Calculated band gaps of crystals with the wurtzite structure

Calculations with WC in FLEUR were carried out for 13 crystals with the wurtzite structure. The table gives the resulting band gaps. The crystal structures used in these calculations had previously been relaxed with PBEsol. Unlike the other columns, the mean atomic mass is derived from the formula alone and was not calculated.

\begin{tabular}{lrr}
\hline
crystal & band gap (eV) & mean atomic mass (u) \\
\hline
LiF & 7.667 & 13 \\
BeO & 7.485 & 13 \\
LiCl & 5.880 & 21 \\
LiBr & 4.841 & 43 \\
LiI & 4.322 & 67 \\
BeTe & 2.116 & 68 \\
GaN & 1.875 & 42 \\
GaP & 1.282 & 50 \\
AgBr & 0.905 & 94 \\
HgSe & 0.000 & 140 \\
InSb & 0.000 & 118 \\
CuO & 0.000 & 40 \\
PtGe & 0.000 & 134 \\
\hline
\end{tabular}

Along the series LiF 7.667 eV, LiCl 5.880 eV, LiBr 4.841 eV, LiI 4.322 eV, in which a single element is exchanged for the one below it in its group, the band gap becomes smaller at each step. A higher mean atomic mass mostly goes together with a smaller band gap in this table. Not every pair follows the trend, however. BeTe has a higher mean atomic mass than CuO, with 68 u compared with 40 u, but its band gap of 2.116 eV is larger than the 0.000 eV of CuO.